For 13 crystals of space group R-3m, the table reports density of states near the Fermi level, volume per atom and formation energy as obtained from calculations with optB86b-vdW. These calculations were carried out in VASP.

| crystal | DOS within 0.2 eV of the Fermi level (states/eV per atom) | volume per atom (Å³) | formation energy (eV/atom) |
|---|---|---|---|
| ZrNbO4 | 1.033 | 10.65 | -3.0952 |
| TiCo | 1.028 | 13.20 | -0.1142 |
| Re2W3 | 0.712 | 15.45 | 0.0748 |
| Ti4AlMo2Sn | 0.539 | 16.32 | -0.3038 |
| Ti4Cr2AlSn | 0.513 | 15.39 | -0.1699 |
| W3Mo2 | 0.498 | 15.72 | -0.0044 |
| Nb2W3 | 0.468 | 16.59 | -0.0556 |
| GaPb | 0.455 | 25.88 | 0.0973 |
| Ta2W3 | 0.406 | 16.56 | -0.1125 |
| Ti2GaC | 0.357 | 13.53 | -0.8066 |
| LaZrN2 | 0.271 | 14.49 | -1.7948 |
| YZrN2 | 0.240 | 13.04 | -2.0144 |
| LuZrN2 | 0.239 | 12.49 | -2.0372 |

- Across the table, the volume per atom is largest for GaPb and smallest for ZrNbO4. The two values are 25.88 Å³ and 10.65 Å³.
- In most cases, a higher formation energy goes with a larger volume per atom.
- A counterexample is found in Re2W3 and Ta2W3. With 0.0748 eV/atom against -0.1125 eV/atom, Re2W3 has the higher formation energy. With 15.45 Å³ against 16.56 Å³, its volume per atom is still smaller than that of Ta2W3.
- Averaged over the 4 crystals that contain zirconium, the volume per atom is 12.67 Å³. For the rest of the table the mean is 16.52 Å³.